## Calculated defect formation energy, outward shift of the neighbours and maximum gap near the Fermi level for point defects in crystals that contain cadmium

For 9 point defects in crystals that contain cadmium we calculated the defect formation energy, outward shift of the neighbours and maximum gap near the Fermi level with PBE in GPAW, and the table collects the results.

| crystal | crystal structure | defect | defect formation energy (eV) | mean outward shift of neighbours (Å) | max. gap near the Fermi level (eV) |
|---|---|---|---|---|---|
| Ga2CdS4 | I-4 | Ga vacancy (site 2 of 2), cell of 34 atoms | 5.5 | 0.0 | 1.6 |
| CdZnS2 | Pm | Zn-on-S antisite (site 5 of 6), cell of 24 atoms | 4.0 | 0.1 | 1.0 |
| CaCdH4O4 | – | H vacancy (site 2 of 2), sheet, cell of 19 atoms | 2.9 | 0.1 | 2.4 |
| MgCd3S4 | Amm2 | S vacancy (next to 4 Cd), cell of 31 atoms | 2.6 | -0.4 | 1.4 |
| Cd2TeSe | P-4m2 | Cd-on-Te antisite, cell of 32 atoms | 2.3 | -0.1 | 0.5 |
| CdPbSeS | R3m | Se vacancy, cell of 27 atoms | 1.9 | -0.1 | 0.5 |
| Cd2HgS3 | P3m1 | Hg-on-Cd antisite (site 2 of 2), −1% biaxial strain in the (0001) plane, cell of 24 atoms | 1.0 | 0.0 | 0.3 |
| Cd4TeSe2S | Pm | Te-on-Se antisite (site 1 of 2), cell of 32 atoms | 0.5 | 0.1 | 0.3 |
| CdPb2SeS2 | P3m1 | Se-on-S antisite (next to 3 Cd and 3 Pb), cell of 24 atoms | 0.0 | 0.0 | 0.6 |

The defect formation energy and the maximum gap near the Fermi level mostly go up together here. Where the defect formation energy is higher, the maximum gap near the Fermi level is usually larger too. Not every pair fits. For the Hg-on-Cd antisite in Cd2HgS3 the defect formation energy is 1.0 eV and for the Se-on-S antisite in CdPb2SeS2 it is 0.0 eV, so the Hg-on-Cd antisite in Cd2HgS3 is ahead there. Its maximum gap near the Fermi level, however, is smaller: 0.3 eV for the Hg-on-Cd antisite in Cd2HgS3, 0.6 eV for the Se-on-S antisite in CdPb2SeS2. The 4 crystals that contain selenium have a mean maximum gap near the Fermi level of 0.5 eV. For the rest, the mean is 1.3 eV.

We treat the defects as neutral, and the energies refer to exchanging atoms with the pure elements.